## Maximum atomic spin moment, density and volume per atom for a set of crystals that contain barium

This section reports maximum atomic spin moment, density and volume per atom of 9 crystals that contain barium, computed with LDA in the unnamed plane-wave code.

| crystal | structure | max. spin moment of an atom (μB) | density (g/cm³) | volume per atom (Å³) |
|---|---|---|---|---|
| BaVS3 | P6_3/mmc | 0.4 | 4.7 | 20.1 |
| BaSr2Co3O6 | C2 | 2.1 | 5.7 | 14.2 |
| BaCoO2 | P3_121 | 2.1 | 6.3 | 15.1 |
| BaCaRu2O6 | Imm2 | 0.3 | 6.8 | 11.6 |
| BaLaFe2O6 | Fm-3m | 2.4 | 7.3 | 11.0 |
| BaRu2PbO6 | Imm2 | 0.6 | 8.9 | 12.0 |
| BaSrRu2O6 | Imm2 | 0.6 | 7.3 | 11.9 |
| BaEuTi2O6 | I-42m | 6.5 | 6.8 | 11.7 |
| Ba2SrCo3O6 | C2 | 2.1 | 6.0 | 14.7 |

The maximum atomic spin moment ranges from 0.3 μB for BaCaRu2O6 to 6.5 μB for BaEuTi2O6. In these data the maximum atomic spin moment is not a useful indicator of the volume per atom. The mean maximum atomic spin moment is 0.5 μB over the 3 crystals that contain ruthenium and 2.6 μB over all other entries.